For 13 crystals of space group R3m, the Young's modulus and refractive index were calculated with PBEsol using the unnamed plane-wave code, and the results are given below.

| crystal | Young's modulus (GPa) | long-wavelength refractive index |
|---|---|---|
| K2BrClO6 | 27 | 1.6 |
| KClO3 | 25 | 1.6 |
| Sr2ClF3 | 49 | 1.6 |
| MgZn3SiSnO8 | 147 | 2.1 |
| AlGa4P5 | 128 | 3.2 |
| Ba2ClF3 | 36 | 1.6 |
| Pb2ClF3 | 38 | 1.9 |
| RbLuAsI | 41 | 2.5 |
| Mg2BeCd2Te5 | 38 | 2.7 |
| Al5As3P2 | 107 | 3.0 |
| Ca2ClF3 | 61 | 1.6 |
| Sc2GaIn2N5 | 269 | 3.1 |
| Al7As6P | 103 | 3.1 |

As a tendency, the refractive index grows with the Young's modulus across these crystals. The tendency does not hold for Ca2ClF3 and Mg2BeCd2Te5. With 61 GPa against 38 GPa, Ca2ClF3 leads in Young's modulus, while its refractive index of 1.6 is lower than the 2.7 of Mg2BeCd2Te5. The 6 crystals that contain chlorine have a mean refractive index of 1.7, the others a mean of 2.8.

Some of these crystals exist only on paper, and calculations of this kind do not establish whether all of them can be made.